Tungsten vacancies: outward shift of the neighbours, maximum shift of a host atom and defect formation energy

This screening covers 6 tungsten vacancies. For each crystal, the outward shift of the neighbours, maximum shift of a host atom and defect formation energy were computed at the PBE+D3(BJ) level using VASP.

```
crystal,crystal structure,defect,mean outward shift of neighbours (Å),max. shift of a host atom (Å),defect formation energy (eV)
WMoSe2S2,P3m1,"W vacancy, cell of 23 atoms",-0.04,0.17,5.16
WSe2,P6_3/mmc,"W vacancy, +0.8% biaxial strain in the (0001) plane, cell of 23 atoms",-0.02,0.07,3.17
W2SeS3,Pmn2_1,"W vacancy (next to 3 S and 3 Se), cell of 23 atoms",-0.02,0.46,5.24
W2MoS6,Cm,"W vacancy (site 1 of 2), cell of 26 atoms",-0.01,0.08,6.74
W2TeS3,Imm2,"W vacancy (site 3 of 3), cell of 23 atoms",0.02,0.11,6.05
TiWTe2S2,P-6m2,"W vacancy, cell of 23 atoms",0.03,0.09,5.75
```

There is a tendency for defect formation energy and outward shift of the neighbours to move in the same direction. Crystals with a higher defect formation energy mostly show a larger outward shift of the neighbours. The trend does not hold for the W vacancy in W2MoS6 and the W vacancy in TiWTe2S2. The W vacancy in W2MoS6 has a higher defect formation energy than the W vacancy in TiWTe2S2 (6.74 eV and 5.75 eV). Its outward shift of the neighbours of -0.01 Å is still smaller than the 0.03 Å of the W vacancy in TiWTe2S2. Of all crystals listed, the W vacancy in TiWTe2S2 has the largest outward shift of the neighbours (0.03 Å). The W vacancy in WMoSe2S2 has the smallest outward shift of the neighbours (-0.04 Å). Only neutral defects are included. Their energies assume that atoms are exchanged with the pure elements.